Density of states near the Fermi level, maximum shift of a host atom, outward shift of the neighbours and defect formation energy of point defects in crystals that contain nitrogen

So what's in the table: 17 point defects in crystals that contain nitrogen, with density of states near the Fermi level, maximum shift of a host atom, outward shift of the neighbours and defect formation energy for each, worked out using PBE in the unnamed plane-wave code.

```
crystal	crystal structure	defect	DOS within 0.4 eV of the Fermi level (states/eV per atom)	max. shift of a host atom (Å)	mean outward shift of neighbours (Å)	defect formation energy (eV)
Hf2CN	C2/m	Hf vacancy (site 2 of 3), cell of 23 atoms	0.299	0.151	0.10	5.981
ZrHfCN	Pmn2_1	Zr vacancy, cell of 31 atoms	0.316	0.159	0.10	5.900
ZrHf5N6	P-62m	Hf vacancy (site 2 of 2), cell of 35 atoms	0.257	0.108	0.11	3.467
Zr2Hf3N5	R-3m	N vacancy (site 2 of 3), cell of 29 atoms	0.338	0.062	0.05	3.031
ZrHf5TiN7	R3m	N vacancy (site 7 of 7), cell of 41 atoms	0.340	0.134	0.08	2.623
Zr2HfN3	P2/m	Hf vacancy, cell of 23 atoms	0.273	0.132	0.12	2.461
Zr2Hf2NbN5	R3m	N vacancy (next to 3 Nb and 3 Zr), cell of 39 atoms	0.345	0.036	0.01	2.174
Hf3TiC2N2	P4mm	C vacancy (next to 5 Hf and 1 Ti), cell of 31 atoms	0.308	0.157	0.08	1.784
WN	wurtzite	W vacancy, cell of 35 atoms	0.592	0.271	0.07	1.641
NbN	WC type	Nb vacancy, −0.8% biaxial strain in the (0001) plane, cell of 35 atoms	0.214	0.157	0.11	1.115
Mn2HN	R-3m	N vacancy, cell of 27 atoms	0.658	0.045	0.01	0.766
TaWN2	Pmm2	Ta vacancy (site 1 of 2), cell of 23 atoms	0.244	0.126	0.09	0.480
Ta2Nb3N5	P-6m2	Nb-on-Ta antisite, cell of 40 atoms	0.101	0.012	0.01	-0.011
TaNbN2	Amm2	Nb-on-Ta antisite, +3% biaxial strain in the (11-20) plane, cell of 32 atoms	0.191	0.020	0.02	-0.154
WMoN2	Pmm2	Mo-on-W antisite, cell of 32 atoms	0.543	0.051	0.03	-0.470
Hf2Nb3WN6	P3m1	W vacancy, cell of 47 atoms	0.315	0.120	0.09	-0.920
ZrNbN2	P-6m2	Zr-on-Nb antisite, cell of 36 atoms	0.382	0.045	0.04	-1.147
```

There's a general trend here: the larger the outward shift of the neighbours, the larger the maximum shift of a host atom, more or less. The Hf vacancy in ZrHf5N6 and the W vacancy in WN don't follow the trend. The outward shift of the neighbours of the Hf vacancy in ZrHf5N6 is 0.11 Å, that of the W vacancy in WN 0.07 Å, yet the Hf vacancy in ZrHf5N6 has the smaller maximum shift of a host atom: 0.108 Å against 0.271 Å.